Values of band gap and Poisson's ratio in a set of crystals of space group Pnma

The table lists the band gap and Poisson's ratio of 6 crystals of space group Pnma, calculated with PBE in the unnamed code. The mean atomic mass is not a calculated result but follows from the chemical formula.

| crystal | band gap (eV) | Poisson's ratio | mean atomic mass (u) |
|---|---|---|---|
| AlHO2 | 5.53 | 0.19 | 15.0 |
| ScHO2 | 4.65 | 0.26 | 19.5 |
| SrMgO2 | 3.52 | 0.22 | 36.0 |
| GaHO2 | 3.26 | 0.26 | 25.7 |
| SrZnO2 | 2.11 | 0.27 | 46.2 |
| YCoO3 | 0.35 | 0.30 | 39.2 |

A larger band gap mostly goes with a lower Poisson's ratio, though not in every case. ScHO2 runs against this trend: its band gap is larger than that of SrMgO2 (4.65 eV against 3.52 eV), yet its Poisson's ratio is higher (0.26 against 0.22).